The table below lists the work function, surface energy and mean nearest-neighbour distance of 9 films with (100) faces that contain germanium, all calculated with r2SCAN in the unnamed plane-wave code.

```
crystal          crystal structure    film  work function (eV)  surface energy (J/m²)  mean nearest-neighbour distance (Å)
NiPdSiGe(100)               Pmn2_1   8.4 Å                 4.7                  1.428                                2.329
V2CoRuGe2(100)              Pmn2_1   9.4 Å                 4.7                  1.861                                2.338
Ni2SiGe(100)                  P2_1  18.2 Å                 4.7                  0.561                                2.339
NiPdGe2(100)                Pmn2_1   8.8 Å                 4.7                  1.383                                2.376
Ru2SiGe(100)                  P2_1  19.2 Å                 4.6                  1.942                                2.417
LaNi2Ge2(100)               I4/mmm   6.2 Å                 3.8                  1.409                                2.470
ZrTiSi3Ge(100)                  C2   8.7 Å                 4.1                  1.511                                2.518
TiTaSi2Ge2(100)                 C2   4.2 Å                 4.3                  1.433                                2.522
YRh2Ge2(100)                I4/mmm   8.2 Å                 4.2                  1.744                                2.532
```

The work function and the mean nearest-neighbour distance run roughly against each other: a larger work function usually comes with a smaller mean nearest-neighbour distance. An exception is found in TiTaSi2Ge2(100) and LaNi2Ge2(100), where the crystal with the larger work function, TiTaSi2Ge2(100) (4.3 eV against 3.8 eV), has the larger mean nearest-neighbour distance, 2.522 Å against 2.470 Å. The largest mean nearest-neighbour distance in the table belongs to YRh2Ge2(100) (2.532 Å), the smallest to NiPdSiGe(100) (2.329 Å).